**On the lattice parameter c and maximum zone-centre phonon frequency without LO shift of crystals of space group P-4m2 that contain fluorine**

This section records the lattice parameter c and maximum zone-centre phonon frequency without LO shift calculated for 6 crystals of space group P-4m2 that contain fluorine. All values came from SevenNet-0 calculations carried out in SevenNet 0.13.0.

```
crystal   c (Å)  max. phonon at Γ, no LO shift (cm⁻¹)
TaInN2F2   5.36                                   618
ScTaN2F2   5.37                                   629
LuTaN2F2   5.40                                   605
Cu2NF      5.48                                   559
YTaN2F2    5.51                                   604
Cu2PF      6.73                                   367
```

On the whole, where the maximum zone-centre phonon frequency without LO shift was higher, the lattice parameter c was smaller. This tendency did not hold for ScTaN2F2 and TaInN2F2. Although ScTaN2F2 had the higher maximum zone-centre phonon frequency without LO shift (629 cm⁻¹ against 618 cm⁻¹), its lattice parameter c of 5.37 Å was larger than the 5.36 Å of TaInN2F2. The largest lattice parameter c in the table was that of Cu2PF (6.73 Å), and the smallest was that of TaInN2F2 (5.36 Å).

It should be kept in mind that calculations of this kind did not establish that each crystal could be prepared, and some existed only in theory.